Computed volume per atom and density of elemental crystals

For 8 elemental crystals, the table gives the volume per atom and density that the unnamed code yields at the PBE level. With PBE, volumes usually come out slightly large, and densities slightly small as a result.

\begin{tabular}{lrr}
\hline
crystal & volume per atom (Å³) & density (g/cm³) \\
\hline
B (Ia-3d) & 7.8 & 2.3 \\
B (Fm-3m) & 6.5 & 2.8 \\
P (P4\_132) & 16.4 & 3.1 \\
Si (bcc) & 14.6 & 3.2 \\
P (I4/mmm) & 15.2 & 3.4 \\
Ti (P2\_13) & 17.4 & 4.6 \\
Te (P4\_132) & 35.6 & 5.9 \\
Zr (bcc) & 23.0 & 6.6 \\
\hline
\end{tabular}

Crystals with a larger volume per atom mostly have a higher density as well. B (Ia-3d) and B (Fm-3m) run against this tendency: B (Ia-3d) has the larger volume per atom of the two (7.8 Å³ against 6.5 Å³), yet its density, 2.3 g/cm³, is lower than that of B (Fm-3m), 2.8 g/cm³. For every crystal, density is the ratio of mean atomic mass to volume per atom. A factor of 1.6605 converts u per Å³ into g/cm³. Zr shows the highest density in the table (6.6 g/cm³), while B (Ia-3d) shows the lowest (2.3 g/cm³).